Computed volume per atom and elastic constant C33, crystals of three elements

Below are calculated values of volume per atom and elastic constant C33 for 16 crystals of three elements. All calculations used PET-OMat-S in UPET.

```
crystal,volume per atom (Å³),C33 (GPa)
Al4AsP3 (P6_3mc),21.5,163.66
ScAuO2 (R-3m),14.2,331.20
Nb3ZnNi (I4mm),16.1,229.85
ScTiSi (P4/nmm),18.2,204.57
LiScS2 (R-3m),18.0,84.84
Ti4MoN5 (P-6m2),9.9,676.32
VRu4Ge (P-6),14.5,250.98
GaAgSe2 (P-4m2),25.8,73.94
Mn2SiSn (P-6m2),16.0,234.99
MnCoB2 (I-4m2),8.0,545.14
Ga2TlP3 (I-4m2),23.2,95.38
HfFe4Mo (P6_3mc),13.0,255.53
TiAlAg2 (P4/mmm),16.9,113.76
YbMnO2 (R-3m),12.4,160.65
LiInTe2 (R3m),34.0,24.66
GaIn3Sb4 (R3m),35.0,75.32
```

The volume per atom and the elastic constant C33 tend to move in opposite directions. Where the volume per atom is larger, the elastic constant C33 is mostly lower. One exception is Mn2SiSn against YbMnO2: Mn2SiSn has the larger volume per atom (16.0 Å³ against 12.4 Å³), yet its elastic constant C33 is higher (234.99 GPa against 160.65 GPa). The comparison of Al4AsP3 with LiScS2 gives another exception. The values of volume per atom are 21.5 Å³ for Al4AsP3 and 18.0 Å³ for LiScS2, and those of elastic constant C33 are 163.66 GPa and 84.84 GPa. The volume per atom of Al4AsP3 is thus larger, while its elastic constant C33 is higher.